# Point defects in crystals that contain germanium: distance to the site's neighbours and change in volume per atom

Using MS2 as implemented in GPAW, the distance to the site's neighbours and change in volume per atom of 8 point defects in crystals that contain germanium were calculated. The results are shown below.

```
crystal   crystal structure                                          defect  mean distance to neighbours (Å)  change in volume (%)
SiGe3                  P3m1                                        4.17% As                            2.496                  0.36
SiGe5                P6_3mc                       P-doped, cell of 36 atoms                            2.425                 -0.01
Si4Ge7Sn               P3m1                                           25% P                            2.482                 -0.51
CoGe                  P2_13                                          25% Cu                            2.641                  3.54
GeSn            zinc blende                                          25% In                            2.622                 -0.29
Si2GeSn                Pmm2  25% B, +1.5% biaxial strain in the (001) plane                            2.156                 -5.51
TiGe2                  Fddd                                          25% Ta                            2.776                  0.20
Ge                 P6_3/mmc                                         12.5% P                            2.392                 -1.33
```

In general, the change in volume per atom tends to be larger where the distance to the site's neighbours is larger, though not in every case. For Si4Ge7Sn with 25% P (distance to the site's neighbours 2.482 Å, change in volume per atom -0.51 %) and P-doped SiGe5 (distance to the site's neighbours 2.425 Å, change in volume per atom -0.01 %), the tendency fails: the larger distance to the site's neighbours belongs to Si4Ge7Sn with 25% P, yet its change in volume per atom is smaller.